The table holds calculated volume per atom and density. It covers 12 crystals of space group P4/mmm. The method is r2SCAN, and the program is VASP 6.6.1. The column of mean atomic mass comes from the chemical formula alone.

\begin{tabular}{lrrr}
\hline
crystal & mean atomic mass (u) & volume per atom (Å³) & density (g/cm³) \\
\hline
NbRu & 97.0 & 15.80 & 10.2 \\
LuGaP2 & 76.7 & 19.68 & 6.5 \\
Al2Cu & 39.2 & 15.88 & 4.1 \\
AgAu & 152.4 & 17.40 & 14.5 \\
RbBr & 82.7 & 35.52 & 3.9 \\
TaSn & 149.8 & 19.65 & 12.7 \\
H & 1.0 & 7.83 & 0.2 \\
TlSn & 161.5 & 28.49 & 9.4 \\
HfSi & 103.3 & 17.01 & 10.1 \\
NaH & 12.0 & 12.56 & 1.6 \\
Mg2SO & 24.2 & 13.75 & 2.9 \\
CsPbI2Br & 134.8 & 48.00 & 4.7 \\
\hline
\end{tabular}

The density ranges from 0.2 g/cm³ for H to 14.5 g/cm³ for AgAu. The mean atomic masses mostly follow the densities. A crystal with a higher density usually has a higher mean atomic mass. NbRu and TlSn are one exception to this. The density of NbRu is higher (10.2 g/cm³ against 9.4 g/cm³). Its mean atomic mass is lower (97.0 u against 161.5 u). TlSn is less dense than NbRu despite heavier atoms. The reason is volume. Each atom of TlSn occupies 28.49 Å³, and each atom of NbRu occupies 15.80 Å³.